## Calculated values of densities of states near the Fermi level for crystals of space group I4/mmm

Using HISS in the unnamed code, we calculated the densities of states near the Fermi level of 8 crystals of space group I4/mmm, which the table below summarizes. The calculations start from structures previously relaxed with PBEsol. Mean atomic masses are obtained from the formula and are not results of the calculations.

```
crystal   mean atomic mass (u)  DOS within 0.2 eV of the Fermi level (states/eV per atom)
CoNi8                     58.7                                                       0.20
LaRh2Ge2                  98.0                                                       0.29
CoCu8                     63.0                                                       0.23
CoRu8                     96.4                                                       0.79
LaRu2Ge2                  97.3                                                       0.31
LaAu2Ge2                 135.6                                                       0.20
Al8Co                     30.5                                                       0.43
LaCo2Ge2                  80.4                                                       0.24
```

No systematic trend connects the density of states near the Fermi level with the mean atomic mass in the table.